Here we summarize MACE-MPA-0 calculations in MACE of the maximum zone-centre phonon frequency without LO shift, minimum optical phonon frequency and mean nearest-neighbour distance for 10 crystals that contain silver.

\begin{tabular}{lrrrr}
\hline
crystal & structure & max. phonon at Γ, no LO shift (cm⁻¹) & min. optical phonon at Γ (cm⁻¹) & mean nearest-neighbour distance (Å) \\
\hline
CsRbAgAuCl6 & F-43m & 241 & -134 & 2.7915 \\
NbCuAg2O4 & P-6m2 & 681 & -105 & 2.0745 \\
Cu2Ag2BrCl3 & Pmm2 & 181 & -90 & 2.5986 \\
InAg4 & Ccce & 164 & -38 & 2.8298 \\
Al9CuAgIr & P4mm & 317 & 25 & 2.7163 \\
Mn3Cu5Ag2 & P4/mmm & 224 & 55 & 2.6369 \\
AgH & wurtzite & 960 & 60 & 1.9457 \\
CuAgO4 & Imma & 575 & 71 & 1.9557 \\
AgMo & R-3m & 157 & 72 & 2.7734 \\
Al4CuAg & I422 & 294 & 96 & 2.6357 \\
\hline
\end{tabular}

Crystals with a larger mean nearest-neighbour distance mostly have a lower maximum zone-centre phonon frequency without LO shift, though the trend is not strict. One exception is Al9CuAgIr, with a mean nearest-neighbour distance of 2.7163 Å and a maximum zone-centre phonon frequency without LO shift of 317 cm⁻¹, compared with Cu2Ag2BrCl3, with a mean nearest-neighbour distance of 2.5986 Å and a maximum zone-centre phonon frequency without LO shift of 181 cm⁻¹. Its mean nearest-neighbour distance is larger, but its maximum zone-centre phonon frequency without LO shift is higher. The mean nearest-neighbour distance is largest for InAg4, with 2.8298 Å, and smallest for AgH, with 1.9457 Å. The mean nearest-neighbour distance of AgH (1.9457 Å) is close to that of CuAgO4 (1.9557 Å), yet their maximum zone-centre phonon frequency without LO shift differs clearly, at 960 cm⁻¹ and 575 cm⁻¹. The table lists imaginary phonon frequencies as negative numbers. A structure with any of these is not stable in the form shown. Whether all of these crystals can actually be made is not something these calculations tell us. Some exist only on paper.